# Crystals of three elements: volume per atom, formation energy and density of states near the Fermi level

For 13 crystals of three elements, the table gives the volume per atom, formation energy and density of states near the Fermi level as calculated with PBEsol using VASP. Mean atomic masses come from the chemical formulas, not from the calculations.

| crystal | structure | mean atomic mass (u) | volume per atom (Å³) | formation energy (eV/atom) | DOS within 0.2 eV of the Fermi level (states/eV per atom) |
|---|---|---|---|---|---|
| ZnCuP | half-Heusler | 53 | 14.597 | -0.093 | 0.056 |
| Sc2CO | R-3m | 29 | 11.719 | -1.997 | 0.092 |
| TaVP2 | Pmm2 | 73 | 14.272 | -0.927 | 0.244 |
| MgZnAg6 | P4/mmm | 92 | 16.434 | -0.106 | 0.267 |
| LiZnCu2 | Heusler | 50 | 12.048 | -0.085 | 0.288 |
| Ta3Si5Ge | C2 | 84 | 14.566 | -0.524 | 0.344 |
| NiCu2Ag | P2_1/m | 73 | 12.527 | 0.139 | 0.522 |
| Cu4AgIr | Pm | 92 | 12.741 | 0.113 | 0.551 |
| LaGe2Sn2 | P-3m1 | 104 | 25.892 | -0.337 | 0.573 |
| ScZrPt4 | F-43m | 153 | 17.064 | -0.894 | 0.696 |
| TaMoSi2 | R-3m | 83 | 15.925 | 0.078 | 0.892 |
| LaVN2 | P4/mmm | 54 | 13.886 | -0.562 | 1.013 |
| FeCo6Sb | P4/mmm | 66 | 11.432 | 0.050 | 1.365 |

At 25.892 Å³, the volume per atom of LaGe2Sn2 is the largest in the table. That of FeCo6Sb, at 11.432 Å³, is the smallest. Crystals with a higher mean atomic mass tend to have a larger volume per atom, though not in every case. Compared with ZnCuP, Cu4AgIr has the higher mean atomic mass (92 u against 53 u) and still the smaller volume per atom (12.741 Å³ against 14.597 Å³).